# Table of single layers with computed mean nearest-neighbour distance, electron affinity and ionisation energy

For 10 single layers, we calculated mean nearest-neighbour distance, electron affinity and ionisation energy with PW91 as implemented in GPAW, and the results are collected below.

```
crystal   mean nearest-neighbour distance (Å)  electron affinity (eV)  ionisation energy (eV)
NiO2                                     1.88                   6.904                   8.213
PbO2                                     2.23                   6.830                   8.172
SnBr2                                    3.02                   4.390                   6.559
ZrHf2S6                                  2.56                   5.230                   6.486
GaSBr                                    2.48                   5.002                   6.476
Mg2SnBr6                                 2.73                   3.491                   6.471
CdI2                                     3.03                   3.978                   6.451
PtS2                                     2.40                   4.686                   6.415
PtSe2                                    2.53                   4.433                   5.773
GeS                                      2.42                   3.395                   5.126
```

On the whole, the ionisation energy follows the electron affinity: a crystal with a larger electron affinity usually has a higher ionisation energy. Look at PtSe2 and Mg2SnBr6 to see that the rule is not strict: PtSe2 has a larger electron affinity (4.433 eV against 3.491 eV), but a lower ionisation energy (5.773 eV against 6.471 eV). Looking at the ionisation energy, NiO2 sits at the top with 8.213 eV, while GeS is at the bottom with 5.126 eV. A mean ionisation energy of 6.126 eV holds for the 4 crystals that contain sulfur, while the rest average 6.940 eV.